The table lists the density of states near the Fermi level and Fermi velocity of 6 crystals of space group R3m, calculated with optB88-vdW in VASP 6.6.1. Structure relaxation was done separately, with r2SCAN. The column for mean atomic mass is derived from the formula alone.

| crystal | mean atomic mass (u) | DOS within 0.2 eV of the Fermi level (states/eV per atom) | mean Fermi velocity (×10⁵ m/s) |
|---|---|---|---|
| ZrTaSiC | 78.07 | 0.688 | 3.7 |
| TaMoC2 | 75.23 | 0.642 | 3.6 |
| ZrMoSiC | 56.82 | 0.363 | 2.9 |
| MoGeC2 | 48.15 | 0.392 | 3.1 |
| VMoC2 | 42.73 | 0.700 | 3.3 |
| MoSiC2 | 37.01 | 0.390 | 3.0 |

Crystals with a higher Fermi velocity mostly have a higher density of states near the Fermi level. ZrTaSiC runs against this: its Fermi velocity is higher than that of VMoC2 (3.7 ×10⁵ m/s against 3.3 ×10⁵ m/s), but its density of states near the Fermi level is lower (0.688 states/eV per atom against 0.700 states/eV per atom). VMoC2 has the highest density of states near the Fermi level in the table (0.700 states/eV per atom), and ZrMoSiC has the lowest (0.363 states/eV per atom).